Crystals with the zinc-blende structure: band gaps

We calculated the band gaps of 6 crystals with the zinc-blende structure with PBE+rVV10L. The runs were done in VASP. The table shows the results. The geometries used here were relaxed with another method, PBE. The mean atomic mass is not a calculated result. It follows from the formula.

```
crystal	band gap (eV)	mean atomic mass (u)
GaSb	0.0	96
SnC	0.6	65
InN	0.0	64
SiGe	0.6	50
BAs	1.1	43
SiC	1.3	20
```

Crystals with a larger band gap mostly have a lower mean atomic mass. SnC is an exception. Its band gap is larger than that of InN (0.6 eV against 0.0 eV). But its mean atomic mass is higher: 65 u against 64 u.